We calculate gap between filled and empty levels, maximum shift of a host atom and outward shift of the neighbours for 9 point defects in crystals that contain aluminium with PBEsol, using VASP, and list them below.

| crystal | crystal structure | defect | gap between filled and empty levels (eV) | max. shift of a host atom (Å) | mean outward shift of neighbours (Å) |
|---|---|---|---|---|---|
| Sc2AlInO6 | R3 | In vacancy, cell of 39 atoms | 0.09 | 0.37 | 0.179 |
| AlGa2InO6 | R3 | In-on-Al antisite, cell of 40 atoms | 2.52 | 0.23 | 0.168 |
| ScAl2N3 | P3m1 | Sc vacancy, cell of 23 atoms | 0.06 | 0.23 | 0.158 |
| AlB5N6 | R3 | B vacancy (site 1 of 3), cell of 47 atoms | 0.00 | 0.37 | 0.138 |
| Al2GaN3 | Cmc2_1 | N-on-Ga antisite, cell of 24 atoms | 0.53 | 0.25 | 0.023 |
| AlGaIn2O6 | R3 | Al-on-In antisite (site 1 of 2), cell of 40 atoms | 2.13 | 0.23 | -0.169 |
| Al5InAs6 | Cm | Al vacancy (site 4 of 5), cell of 35 atoms | 0.00 | 0.50 | -0.248 |
| AlGaIn2As4 | R3m | In vacancy (site 1 of 2), cell of 31 atoms | 0.00 | 0.39 | -0.339 |
| Al4Sb3As | Cm | Al vacancy (site 4 of 4), cell of 31 atoms | 0.00 | 0.42 | -0.380 |

Crystals with a larger gap between filled and empty levels tend to have a smaller maximum shift of a host atom. Not every pair follows the rule. The gap between filled and empty levels of the N-on-Ga antisite in Al2GaN3 is larger than that of the Sc vacancy in ScAl2N3, 0.53 eV against 0.06 eV, yet its maximum shift of a host atom, 0.25 Å, is larger than that of the Sc vacancy in ScAl2N3, 0.23 Å. Splitting the table gives a mean gap between filled and empty levels of 1.58 eV for the 3 crystals that contain oxygen and 0.10 eV for the rest.